We report the formation energy and net spin moment per atom of 8 crystals that contain iron, calculated at the PBE level with VASP. The mean atomic mass is not a calculated result but follows directly from the formula.

| crystal | formation energy (eV/atom) | net moment per atom (μB) | mean atomic mass (u) |
|---|---|---|---|
| In12Fe5Co2 (P-1) | 0.16 | 0.7 | 93.4 |
| Mg2Ti3FeC (Fd-3m) | -0.04 | 0.2 | 37.2 |
| Zn5Fe8B4 (Cmmm) | -0.06 | 0.5 | 48.1 |
| Fe5Co3 (Im-3m) | -0.06 | 2.3 | 57.0 |
| AlGaFe2 (P4/mmm) | -0.20 | 0.4 | 52.1 |
| Lu12Al2FeNi2 (I4/mmm) | -0.24 | 0.0 | 136.9 |
| BaFe2As4 (Fddd) | -0.39 | 0.0 | 78.4 |
| Ta3FeB8 (P6/mmm) | -0.53 | 0.0 | 57.1 |

The formation energy and the net spin moment per atom broadly rise together: where the formation energy is higher, the net spin moment per atom is mostly larger. The trend does not hold for Mg2Ti3FeC and Zn5Fe8B4. Although Mg2Ti3FeC has the higher formation energy (-0.04 eV/atom versus -0.06 eV/atom), its net spin moment per atom of 0.2 μB is smaller than the 0.5 μB of Zn5Fe8B4.